Listed below are 8 films that contain platinum with their density of states near the Fermi level and work function. These are calculated values, obtained with optB88-vdW in CP2K 2026.2. The crystal structures had been relaxed beforehand with r2SCAN.

```
crystal,crystal structure,film,DOS within 0.2 eV of the Fermi level (states/eV per atom),work function (eV)
TiPt3(111),Cu3Au type,13.5 Å,0.4,5.43
HgPt3(111),Cu3Au type,9.2 Å,1.1,5.43
Pt3Ru2(10-11),R-3m,9.4 Å,1.3,5.35
PtGe(001),Pnma,12.1 Å,0.3,4.77
Al4CuPt(11-20),R-3m,4.1 Å,0.6,4.70
MgNbPt2(110),P4/mmm,4.0 Å,0.8,4.54
Ta8Pt(100),I4/mmm,19.2 Å,0.9,4.24
Sc2Pt3Si2(010),Pbam,13.0 Å,0.4,3.77
```

In the table, Pt3Ru2(10-11) has the highest density of states near the Fermi level and PtGe(001) the lowest density of states near the Fermi level, with values of 1.3 states/eV per atom and 0.3 states/eV per atom respectively. Across these crystals, the density of states near the Fermi level and the work function vary without any clear relation to each other.